**Crystals that contain tantalum: density and density of states near the Fermi level**

Calculated values (vdW-DF-cx, SIESTA 5.4.2) of the density and density of states near the Fermi level are tabulated for 8 crystals that contain tantalum. Values of mean atomic mass follow directly from the chemical formula.

| crystal | structure | mean atomic mass (u) | density (g/cm³) | DOS within 0.2 eV of the Fermi level (states/eV per atom) |
|---|---|---|---|---|
| TaSe2 | P6_3/mmc | 113.0 | 8.49 | 0.8 |
| TaGe2 | P6_222 | 108.7 | 11.14 | 0.4 |
| TaWSe2S2 | P-6m2 | 97.8 | 8.24 | 0.4 |
| HfTaSi2Ge2 | C2 | 93.5 | 9.66 | 0.3 |
| ZrTaSi2Ge2 | C2 | 78.9 | 8.08 | 0.3 |
| TaPtSnS6 | P3m1 | 76.3 | 6.31 | 0.2 |
| Ta2PdS6 | C2/m | 73.4 | 6.49 | 0.1 |
| TiTaSi2Ge2 | C2 | 71.7 | 7.84 | 0.3 |

A tendency is seen for the density of states near the Fermi level to be higher in crystals whose mean atomic mass is higher. An exception is TaPtSnS6: its mean atomic mass is higher than that of TiTaSi2Ge2 (76.3 u against 71.7 u), yet its density of states near the Fermi level is lower (0.2 states/eV per atom against 0.3 states/eV per atom). The density of states near the Fermi level of TaSe2, 0.8 states/eV per atom, is the highest density of states near the Fermi level in the table. At the other end stands Ta2PdS6 with 0.1 states/eV per atom. The 3 crystals that contain sulfur have a mean density of states near the Fermi level of 0.2 states/eV per atom, the others one of 0.4 states/eV per atom.